Listed below are the band gaps of 6 crystals of space group Cc, as obtained from calculations at the WC level with Quantum ESPRESSO. All structures were first relaxed using r2SCAN, and the present calculations were performed on these relaxed structures. It should be added that the mean atomic mass follows from the formula alone and is not an outcome of the calculations.

```
crystal   mean atomic mass (u)  band gap (eV)
Al2GaSb3                 81.49            0.6
AgHgAsS3                 79.93            1.2
TiGeN2O                  32.90            2.6
Ga2TeSeS                 75.62            1.8
Sb2TeSeS                 96.43            1.0
GaIn2Sb3                110.77            0.0
```

- Among the crystals in the table, TiGeN2O has the largest band gap, at 2.6 eV, and GaIn2Sb3 has the smallest band gap, at 0.0 eV.
- An inverse relation between band gap and mean atomic mass is apparent. Crystals whose band gap is larger generally have a lower mean atomic mass, though not in every case.
- An exception is Sb2TeSeS. Its band gap (1.0 eV) is larger than that of Al2GaSb3 (0.6 eV), yet its mean atomic mass, 96.43 u, is higher than the 81.49 u of Al2GaSb3.
- Crystals that contain antimony, 3 in number, show a mean band gap of 0.5 eV, while the others show 1.9 eV.

As is usual for WC, the calculated band gaps are expected to be smaller than measured ones.